The table lists mean nearest-neighbour distance and net spin moment per atom for 9 crystals of space group Pmmm that contain oxygen, calculated with PBEsol in VASP.

\begin{tabular}{lrr}
\hline
crystal & mean nearest-neighbour distance (Å) & net moment per atom (μB) \\
\hline
CaMnO2 & 2.2458 & 1.24 \\
CaFePb2O4 & 2.1231 & 0.41 \\
Sr2CaFeO4 & 2.1147 & 0.42 \\
SrCaZrCrO6 & 2.0890 & 0.20 \\
BaSrTiMnO6 & 2.0865 & 0.30 \\
SrCaMn2O5 & 2.0327 & 0.76 \\
Hf2TiNbO8 & 2.0220 & 0.03 \\
HfTiNb2O8 & 2.0068 & 0.03 \\
HfTiV2O8 & 1.9380 & 0.17 \\
\hline
\end{tabular}

Net spin moment per atom tends to be larger where mean nearest-neighbour distance is larger. One exception: the mean nearest-neighbour distance of CaFePb2O4 is larger than that of SrCaMn2O5, 2.1231 Å against 2.0327 Å, yet its net spin moment per atom, 0.41 μB, is smaller than 0.76 μB. Crystals that contain manganese (3 of them) average 0.77 μB in net spin moment per atom. The others average 0.21 μB. Mean nearest-neighbour distance is almost the same for SrCaMn2O5 and Hf2TiNbO8, 2.0327 Å and 2.0220 Å, while net spin moment per atom differs clearly: 0.76 μB against 0.03 μB.

Whether each crystal can be made is not shown by calculations of this kind, and some are known only on paper.